We ran PBE calculations in VASP for 7 crystals of space group P-3m1, and the table shows the resulting volume per atom and density. Unlike the other columns, the mean atomic mass is worked out from the formula alone.

```
crystal  volume per atom (Å³)  mean atomic mass (u)  density (g/cm³)
Nd2GeB                   24.5                 92.98            6.312
InBiSe4                  26.6                106.61            6.668
Tl3ICl2                  38.0                135.16            5.905
Ga2SeS2                  21.8                 56.51            4.302
NaBI2                    29.2                 71.90            4.089
Si5P3                    22.5                 29.17            2.148
LuY2N3                   14.3                 65.80            7.614
```

Looking at mean atomic mass and volume per atom side by side, most crystals with a higher mean atomic mass also show a larger volume per atom. An example that goes the other way: the mean atomic mass of LuY2N3 (65.80 u) is higher than that of Si5P3 (29.17 u), and still LuY2N3 has a smaller volume per atom, 14.3 Å³ compared with 22.5 Å³. Among the crystals in the table, Tl3ICl2 has the largest volume per atom at 38.0 Å³, and LuY2N3 has the smallest at 14.3 Å³.